The table below lists the density, formation energy and volume per atom of 8 crystals of space group Fmm2 that contain oxygen, all calculated with MACE-MPA-0 in MACE 0.3.16.

```
crystal       density (g/cm³)  formation energy (eV/atom)  volume per atom (Å³)
HfSi3O8                 2.611                     -3.0659                  20.7
ZrSi3O8                 1.996                     -3.0047                  21.0
TiSi3O8                 1.835                     -2.9955                  19.6
La3Lu3Ga2O10            8.039                     -2.9206                  14.2
Sr3La3Ga2O10            6.077                     -2.8512                  14.9
La3Eu3Ga2O10            7.581                     -2.8413                  14.3
MgZnO2                  4.110                     -2.1632                  12.3
La3GeN3O2               6.979                     -1.8763                  14.9
```

ZrSi3O8 comes out with the largest volume per atom in the table, 21.0 Å³, whilst MgZnO2 has the smallest volume per atom, 12.3 Å³. Crystals whose volume per atom is larger mostly turn out to have a lower formation energy. One exception concerns La3GeN3O2 and La3Lu3Ga2O10. The volume per atom is larger for La3GeN3O2 (14.9 Å³) than for La3Lu3Ga2O10 (14.2 Å³), while the formation energy of La3GeN3O2, at -1.8763 eV/atom, is higher than that of La3Lu3Ga2O10, at -2.9206 eV/atom. In the series TiSi3O8 19.6 Å³, ZrSi3O8 21.0 Å³, HfSi3O8 20.7 Å³, only one element changes, moving down its group, but the volume per atom does not rise or fall consistently.